Listed below are 8 crystals of space group P3m1 that contain nitrogen together with their elastic constant C33, elastic constant C13, lattice parameter a and elastic constant C44. All values were calculated with r2SCAN using VASP.

| crystal | C33 (GPa) | C13 (GPa) | a (Å) | C44 (GPa) |
|---|---|---|---|---|
| AlBN2 | 664.86 | 114.9 | 2.8575 | 132.0 |
| ScGa2N3 | 337.05 | 93.7 | 3.2712 | 38.8 |
| YScInN3 | 357.69 | 93.6 | 3.3396 | 93.3 |
| Ga2InN3 | 357.63 | 89.8 | 3.2992 | 68.6 |
| AlB2PN2 | 552.69 | 72.7 | 2.9876 | 140.6 |
| MgGeN2 | 293.20 | 71.3 | 3.2095 | 60.8 |
| Al3AsPN | 233.96 | 53.6 | 3.6955 | 45.1 |
| InBAsN | 329.05 | 47.5 | 3.4515 | 43.7 |

Crystals with a larger lattice parameter a tend to have a lower elastic constant C33. An exception is found for YScInN3 and MgGeN2: the lattice parameter a of YScInN3 is larger (3.3396 Å against 3.2095 Å), yet its elastic constant C33 is higher (357.69 GPa against 293.20 GPa). Of all crystals in the table, AlBN2 has the smallest lattice parameter a (2.8575 Å) and Al3AsPN the largest (3.6955 Å).